**Density, transverse speed of sound and elastic constant C44 of crystals that contain germanium**

Here we collect 6 crystals that contain germanium together with their density, transverse speed of sound and elastic constant C44. Every value was calculated with MACE-MPA-0+D3(BJ), using MACE 0.3.16.

| crystal | density (g/cm³) | transverse speed of sound (km/s) | C44 (GPa) |
|---|---|---|---|
| Si3Ge3N8 (R3) | 4.66 | 5.1 | 105.02 |
| ZrHfSiGeO8 (I-4) | 6.73 | 3.7 | 77.89 |
| SiGeO4 (F-43m) | 2.39 | 4.2 | 64.07 |
| LaTaGe2O8 (I-4m2) | 6.42 | 3.2 | 61.37 |
| MgGeN2 (R3m) | 4.26 | 3.9 | 47.65 |
| Hf4Ti2SiGeO16 (P-4m2) | 6.86 | 3.1 | 44.41 |

On the whole, the transverse speed of sound is lower where the density is higher, although this is a tendency and not a strict rule. One exception: Si3Ge3N8 has a higher density than SiGeO4 (4.66 g/cm³ against 2.39 g/cm³), while its transverse speed of sound is higher (5.1 km/s against 4.2 km/s). The density ranges from 2.39 g/cm³ for SiGeO4 up to 6.86 g/cm³ for Hf4Ti2SiGeO16.

Calculations of this kind do not tell us whether all of these crystals can actually be made. Some of them exist only on paper.